Calculated values of formation energy, birefringence and mean nearest-neighbour distance across crystals of space group I-4m2 that contain oxygen

Using PBEsol as implemented in the unnamed plane-wave code, we computed the formation energy, birefringence and mean nearest-neighbour distance of 9 crystals of space group I-4m2 that contain oxygen. The table below summarizes these values.

```
crystal    formation energy (eV/atom)  birefringence, extraordinary less ordinary index  mean nearest-neighbour distance (Å)
SiGeSn2O8                      −1.868                                             0.055                                1.761
TiSnO4                         −2.360                                            −0.073                                1.983
Hf2SiGeO8                      −2.936                                             0.087                                1.761
LuScV2O8                       −2.990                                             0.210                                1.784
LuScTa2O8                      −3.081                                             0.110                                1.894
ZrTiO4                         −3.274                                            −0.150                                1.978
Th2SiGeO8                      −3.124                                             0.069                                1.812
Li2MgZrO4                      −2.774                                             0.029                                2.091
TiGeO4                         −2.394                                             0.017                                1.901
```

Crystals with a higher birefringence tend to have a smaller mean nearest-neighbour distance. The trend does not hold for LuScTa2O8 and SiGeSn2O8. Although the birefringence of LuScTa2O8, 0.110, is higher than that of SiGeSn2O8, 0.055, its mean nearest-neighbour distance is larger, at 1.894 Å against 1.761 Å. Another case that runs against the trend involves Li2MgZrO4 and ZrTiO4. Although the birefringence of Li2MgZrO4 is higher (0.029 versus -0.150), its mean nearest-neighbour distance (2.091 Å) is larger than that of ZrTiO4 (1.978 Å). The birefringence ranges from -0.150 for ZrTiO4 up to 0.210 for LuScV2O8.